Crystals that contain silicon, with computed minimum direct gaps

The table below lists the minimum direct gaps of 11 crystals that contain silicon, as calculated with PBE0@PBE in GPAW 26.7.0. All structures used here had been relaxed beforehand, with PBEsol. The mean atomic mass is included for reference. It is fixed by the formula and does not come from the calculations.

```
crystal           mean atomic mass (u)  minimum direct gap (eV)
Si2Ge3Sn (Imm2)                  65.46                    1.844
LiSiBSe4 (I-4)                   51.67                    4.118
SiGe (P6_3/mmc)                  50.36                    1.949
Si3Ge (P-4m2)                    39.22                    1.794
SnSiO4 (P-42_1m)                 35.13                    4.654
Si5PbC6 (P31m)                   34.97                    4.088
Si9Ge (Imm2)                     32.54                    1.974
Mg2SiSnN4 (I-4)                  31.43                    4.337
SiGeO4 (C222_1)                  27.45                    7.096
Si3GeO8 (P3)                     23.74                    7.464
SiO2 (P1)                        20.03                    8.309
```

Of the crystals listed, SiO2 has the largest minimum direct gap (8.309 eV), while Si3Ge has the smallest minimum direct gap (1.794 eV). Crystals with a higher mean atomic mass are generally found to have a smaller minimum direct gap, although the trend is not followed in every case. An exception to this is found in LiSiBSe4 and Si3Ge. The mean atomic mass of LiSiBSe4 is higher (51.67 u against 39.22 u), yet its minimum direct gap is larger, at 4.118 eV compared with 1.794 eV.